Listed below are maximum atomic spin moment, density of states near the Fermi level, mean nearest-neighbour distance and surface energy of 20 films that contain platinum. Every value was calculated with PBEsol using VASP 6.6.1.

| crystal | crystal structure | film | max. spin moment of an atom (μB) | DOS within 0.2 eV of the Fermi level (states/eV per atom) | mean nearest-neighbour distance (Å) | surface energy (J/m²) |
|---|---|---|---|---|---|---|
| MnPtSb(110) | half-Heusler | 8.7 Å | 3.912 | 0.4 | 2.59 | 1.22 |
| CePt(110) | Cmcm | 3.6 Å | 0.856 | 4.7 | 2.71 | 1.35 |
| Ni2Pt(001) | P2/m | 12.5 Å | 0.791 | 1.7 | 2.50 | 1.79 |
| FePt3(111) | Cu3Au type | 6.7 Å | 3.211 | 1.0 | 2.68 | 1.92 |
| VPtSi(110) | half-Heusler | 8.2 Å | 1.668 | 0.8 | 2.44 | 1.94 |
| Co2CuPt(110) | Pmmm | 6.3 Å | 1.817 | 1.2 | 2.46 | 2.00 |
| VPt3(111) | Cu3Au type | 8.9 Å | 1.098 | 1.2 | 2.61 | 2.01 |
| FeNiPt2(110) | Pmmm | 4.3 Å | 3.142 | 1.2 | 2.54 | 2.02 |
| FeNi2Pt(110) | Pmmm | 4.2 Å | 2.984 | 1.1 | 2.44 | 2.05 |
| Ni3Pt(111) | Cu3Au type | 4.2 Å | 0.753 | 1.7 | 2.48 | 2.10 |
| FePt(101) | P4/mmm | 6.5 Å | 2.980 | 0.9 | 2.61 | 2.10 |
| Co3Pt(111) | Cu3Au type | 6.2 Å | 1.804 | 1.3 | 2.48 | 2.23 |
| NiPt(10-10) | R-3m | 4.6 Å | 0.886 | 1.8 | 2.47 | 2.29 |
| FeCoPt(11-20) | P3m1 | 6.6 Å | 2.981 | 1.1 | 2.40 | 2.34 |
| Al4CoPtRu2(110) | P4/mmm | 4.2 Å | 1.108 | 1.1 | 2.48 | 2.34 |
| CoPt(001) | C2/m | 8.8 Å | 1.953 | 1.2 | 2.53 | 2.36 |
| Co4NiPt2(100) | C2/m | 12.7 Å | 1.911 | 1.2 | 2.43 | 2.43 |
| Ni3Pt2(001) | C2/m | 12.4 Å | 0.763 | 1.5 | 2.50 | 2.48 |
| Fe3CoNiPt(110) | P4mm | 7.5 Å | 2.967 | 1.0 | 2.41 | 2.53 |
| Ni6Pt(100) | C2/m | 15.0 Å | 0.739 | 1.7 | 2.43 | 2.70 |

Looking at the maximum atomic spin moment alone, the range runs from 0.739 μB for Ni6Pt(100) to 3.912 μB for MnPtSb(110). As a rule, a larger maximum atomic spin moment goes with a lower density of states near the Fermi level in this table.

Compare FeNiPt2(110) with VPtSi(110): FeNiPt2(110) has the larger maximum atomic spin moment, 3.142 μB against 1.668 μB, and still its density of states near the Fermi level (1.2 states/eV per atom) is higher than that of VPtSi(110) (0.8 states/eV per atom). A mean maximum atomic spin moment of 3.044 μB belongs to the 6 crystals that contain iron. For the remaining crystals it is 1.433 μB.